## Computed lattice parameter a and density across crystals with the rock-salt structure

This table collects 11 crystals with the rock-salt structure. Their lattice parameter a and density were calculated with GPAW at the LDA level. No calculation was needed for the mean atomic mass, because it is set by the formula of each crystal.

```
crystal,a (Å),mean atomic mass (u),density (g/cm³)
ScS,5.0974,39,3.9
TiSi,4.9996,38,4.0
AlAs,5.2151,51,4.8
LaP,5.9415,85,5.4
LaSb,6.3983,130,6.6
GeTe,5.8449,100,6.7
LaN,5.2164,76,7.2
InAs,5.5935,95,7.2
CoO,4.0841,37,7.3
AgF,4.7913,63,7.7
PbO,5.1223,112,11.0
```

- As a rule of thumb for this set, the higher the mean atomic mass, the larger the lattice parameter a, with some exceptions.
- An example that goes the other way: the mean atomic mass of PbO (112 u) is higher than that of LaP (85 u), and still PbO has a smaller lattice parameter a, 5.1223 Å compared with 5.9415 Å.
- AgF likewise does not follow the tendency when set against ScS. With 63 u, its mean atomic mass is higher than the 39 u of ScS, while its lattice parameter a is smaller, at 4.7913 Å compared with 5.0974 Å.
- The largest lattice parameter a in this set belongs to LaSb (6.3983 Å). The smallest belongs to CoO (4.0841 Å).

Measured volumes are usually a little larger than those from LDA, so measured densities are usually a little lower.